### Data set on crystals of space group I-4 that contain oxygen, with Debye temperature and longitudinal speed of sound

Listed are 13 crystals of space group I-4 that contain oxygen with their Debye temperature and longitudinal speed of sound, as calculated in MACE with MACE-MPA-0. Unlike the other columns, the mean atomic mass followed directly from the formula.

| crystal | mean atomic mass (u) | elastic Debye temperature (K) | longitudinal speed of sound (km/s) |
|---|---|---|---|
| BeTeO4 | 33 | 307 | 3.8 |
| BaSrAu4O8 | 81 | 269 | 3.8 |
| RbLaAu4O8 | 81 | 260 | 3.9 |
| GaPO4 | 27 | 351 | 4.3 |
| LiCdPO4 | 31 | 340 | 4.8 |
| BeSeO4 | 25 | 420 | 4.8 |
| AlPO4 | 20 | 434 | 5.1 |
| BeSO4 | 18 | 520 | 5.6 |
| SiGeSn2O8 | 39 | 432 | 6.4 |
| AlNO4 | 17 | 523 | 6.5 |
| BaSrHfTiO6 | 55 | 520 | 6.5 |
| TaNbAl2O8 | 38 | 463 | 6.6 |
| ScTaSi2O8 | 34 | 624 | 7.6 |

A tendency showed between longitudinal speed of sound and Debye temperature: the two mostly rose together. Against this tendency, RbLaAu4O8 had a higher longitudinal speed of sound than BeTeO4 (3.9 km/s and 3.8 km/s) but a lower Debye temperature (260 K and 307 K). Down the group (BeSO4 5.6 km/s, BeSeO4 4.8 km/s, BeTeO4 3.8 km/s), the longitudinal speed of sound went down step by step.